## The volume per atom and density of some crystals of the Cu3Au type that contain silver

Below are 10 crystals of the Cu3Au type that contain silver. Their volume per atom and density come from calculations with PBE in the unnamed code. The column with the mean atomic mass needs no calculation. The formula is enough to find it.

| crystal | mean atomic mass (u) | volume per atom (Å³) | density (g/cm³) |
|---|---|---|---|
| Rb3Ag | 91.07 | 57.8 | 2.6 |
| Sr3Ag | 92.68 | 41.0 | 3.8 |
| CsAg3 | 114.13 | 28.5 | 6.7 |
| AgSb3 | 118.29 | 25.7 | 7.6 |
| RbAg3 | 102.27 | 25.7 | 6.6 |
| SrAg3 | 102.81 | 23.9 | 7.1 |
| KAg3 | 90.68 | 23.2 | 6.5 |
| Ta3Ag | 162.68 | 18.0 | 15.0 |
| Ag3Os | 128.46 | 16.8 | 12.7 |
| Mn3Ag | 68.17 | 15.3 | 7.4 |

In the table, the density ranges from 2.6 g/cm³ for Rb3Ag to 15.0 g/cm³ for Ta3Ag. So Ta3Ag has the highest density and Rb3Ag the lowest density. Crystals with a larger volume per atom mostly have a lower density. This is a trend, not a strict rule. An exception is AgSb3. Its volume per atom is larger than that of KAg3, at 25.7 Å³ against 23.2 Å³. Its density is higher, though, at 7.6 g/cm³ against 6.5 g/cm³. Why is AgSb3 denser than KAg3 if its atoms take more space? Its atoms are heavier on average. The mean atomic mass of AgSb3 is 118.29 u, and that of KAg3 is 90.68 u. One more exception is Ta3Ag compared with Mn3Ag. Its volume per atom is larger, 18.0 Å³ against 15.3 Å³. Its density is higher, 15.0 g/cm³ against 7.4 g/cm³. Ta3Ag has the larger volume per atom, but it is still denser than Mn3Ag. The reason is that its atoms are heavier on average. The mean atomic mass is 162.68 u for Ta3Ag and 68.17 u for Mn3Ag. In the series KAg3 6.5 g/cm³, RbAg3 6.6 g/cm³, CsAg3 6.7 g/cm³, one element moves down its group. The density goes up every time.

Densities from PBE are usually slightly too low. This is because its volumes are slightly larger than measured.